We have now calculated the volume per atom and shortest interatomic distance for 17 crystals that contain platinum, using PBEsol in the unnamed plane-wave code, and the results are collected in the table. Unlike the other columns, the mean atomic mass comes straight from the formula rather than from the calculations.

```json
[
  {"crystal": "Be5Pt (F-43m)", "volume per atom (Å³)": 8.73, "shortest distance (Å)": 2.09, "mean atomic mass (u)": 40},
  {"crystal": "Cu3Pt (Cu3Au type)", "volume per atom (Å³)": 12.34, "shortest distance (Å)": 2.59, "mean atomic mass (u)": 96},
  {"crystal": "Fe3Pt (Cu3Au type)", "volume per atom (Å³)": 12.37, "shortest distance (Å)": 2.59, "mean atomic mass (u)": 91},
  {"crystal": "NiPt (P4/mmm)", "volume per atom (Å³)": 12.84, "shortest distance (Å)": 2.60, "mean atomic mass (u)": 127},
  {"crystal": "CuPt (R-3m)", "volume per atom (Å³)": 13.40, "shortest distance (Å)": 2.63, "mean atomic mass (u)": 129},
  {"crystal": "MnPt (P4/mmm)", "volume per atom (Å³)": 14.35, "shortest distance (Å)": 2.68, "mean atomic mass (u)": 125},
  {"crystal": "AlPt (P2_13)", "volume per atom (Å³)": 14.43, "shortest distance (Å)": 2.60, "mean atomic mass (u)": 111},
  {"crystal": "AlPt3 (Cu3Au type)", "volume per atom (Å³)": 14.54, "shortest distance (Å)": 2.74, "mean atomic mass (u)": 153},
  {"crystal": "GaPt (P2_13)", "volume per atom (Å³)": 14.73, "shortest distance (Å)": 2.59, "mean atomic mass (u)": 132},
  {"crystal": "ZrPt3 (P6_3/mmc)", "volume per atom (Å³)": 15.98, "shortest distance (Å)": 2.77, "mean atomic mass (u)": 169},
  {"crystal": "PtGe (Pnma)", "volume per atom (Å³)": 16.17, "shortest distance (Å)": 2.48, "mean atomic mass (u)": 134},
  {"crystal": "YPt3 (Cu3Au type)", "volume per atom (Å³)": 16.77, "shortest distance (Å)": 2.87, "mean atomic mass (u)": 169},
  {"crystal": "PtS (P4_2/mmc)", "volume per atom (Å³)": 18.32, "shortest distance (Å)": 2.31, "mean atomic mass (u)": 114},
  {"crystal": "Sn2Pt (Fm-3m)", "volume per atom (Å³)": 22.42, "shortest distance (Å)": 2.79, "mean atomic mass (u)": 144},
  {"crystal": "PtSb2 (Pa-3)", "volume per atom (Å³)": 22.49, "shortest distance (Å)": 2.68, "mean atomic mass (u)": 146},
  {"crystal": "Sn4Pt (Ccce)", "volume per atom (Å³)": 23.48, "shortest distance (Å)": 2.79, "mean atomic mass (u)": 134},
  {"crystal": "Bi2Pt (Pa-3)", "volume per atom (Å³)": 25.31, "shortest distance (Å)": 2.78, "mean atomic mass (u)": 204}
]
```

None of the other crystals reaches the volume per atom of Bi2Pt, which is 25.31 Å³, and none goes below that of Be5Pt, which is 8.73 Å³. Where the volume per atom is larger, the mean atomic mass is usually higher too. PtS and AlPt3 go against this. The volume per atom of PtS is larger (18.32 Å³ versus 14.54 Å³), but its mean atomic mass, 114 u, is lower than the 153 u of AlPt3. A further exception is Sn4Pt compared with ZrPt3. Although the volume per atom of Sn4Pt is larger (23.48 Å³ versus 15.98 Å³), its mean atomic mass is lower (134 u versus 169 u).